A look at the Debye temperature, formation energy and Young's modulus of crystals of space group Pm that contain oxygen

Using MACE and MACE-MPA-0+D3(BJ), I worked out the Debye temperature, formation energy and Young's modulus of 9 crystals of space group Pm that contain oxygen. The results are gathered in the table.

```
crystal         elastic Debye temperature (K)  formation energy (eV/atom)  Young's modulus (GPa)
Zr3HfO8                                501.74                      -3.623                    206
Hf2GeSnO8                              346.71                      -2.714                    121
Mg2ZnCdO4                              375.62                      -2.084                     88
Mg3Zn4CdO8                             398.19                      -1.985                     99
Mg2Zn4GaIn3O12                         371.41                      -1.839                    100
Mg2Zn3Cd3O8                            324.58                      -1.704                     79
CsRb3As4O8                             184.98                      -1.692                     25
Cd2Bi2BrClO4                           208.27                      -1.389                     52
ZnCdBi4O12                             306.59                      -1.036                    102
```

As a rule of thumb, the formation energy and the Debye temperature pull in opposite directions here: where the formation energy is higher, the Debye temperature tends to be lower. The tendency does not hold for Mg3Zn4CdO8 compared with Hf2GeSnO8. Although the formation energy of Mg3Zn4CdO8 is higher (-1.985 eV/atom against -2.714 eV/atom), its Debye temperature, 398.19 K, is higher than the 346.71 K of Hf2GeSnO8. A second exception involves ZnCdBi4O12 and CsRb3As4O8: ZnCdBi4O12 has the higher formation energy (-1.036 eV/atom against -1.692 eV/atom), yet its Debye temperature of 306.59 K is higher than the 184.98 K of CsRb3As4O8. I find Mg2Zn3Cd3O8 and CsRb3As4O8 close in formation energy (-1.704 eV/atom and -1.692 eV/atom) but well apart in Debye temperature (324.58 K and 184.98 K). The highest formation energy in the table belongs to ZnCdBi4O12, at -1.036 eV/atom, and the lowest to Zr3HfO8, at -3.623 eV/atom.